The formation energy, volume per atom, band gap and density of crystals that contain hydrogen

The table below gives the formation energy, volume per atom, band gap and density of 15 crystals that contain hydrogen. All values come from PBE calculations carried out in ABINIT.

```
crystal,structure,formation energy (eV/atom),volume per atom (Å³),band gap (eV),density (g/cm³)
CaHF,half-Heusler,-2.243,13.64,4.7,2.438
K2SnH6O6,R-3,-1.328,11.01,3.7,3.005
LiHS,Pcca,-0.782,16.01,3.5,1.383
LiHS,Ama2,-0.782,16.02,3.5,1.382
CsKSnH6O6,R3,-1.302,12.35,3.4,3.520
CaH2,Pnma,-0.566,11.89,3.0,1.959
Sr2H3NO6,P-62m,-1.552,11.60,2.9,3.439
ZnHF,half-Heusler,-0.763,10.15,2.1,4.655
BaH2,rutile,-0.360,25.25,2.0,3.054
BaH2,P6_3/mmc,-0.491,17.12,1.8,4.506
Ca2HN,P-3m1,-0.732,16.39,1.7,2.410
BaH2,fluorite,-0.485,21.15,1.4,3.647
SrH2,fluorite,-0.521,16.78,0.9,2.957
HgHF,half-Heusler,-0.268,13.94,0.8,8.759
LiCuH2,P4/mmm,-0.088,7.35,0.0,4.096
```

The table shows a general tendency for the formation energy to drop as the band gap grows. Compare LiHS (Pcca) with Sr2H3NO6. The band gap of LiHS (Pcca) is larger (3.5 eV against 2.9 eV), while its formation energy is higher (-0.782 eV/atom against -1.552 eV/atom).

CaHF shows the largest band gap in the table (4.7 eV), while LiCuH2 shows the smallest (0.0 eV). A mean band gap of 3.3 eV characterizes the 3 crystals that contain oxygen, compared with 2.1 eV for the others. Measured band gaps usually exceed those that PBE gives.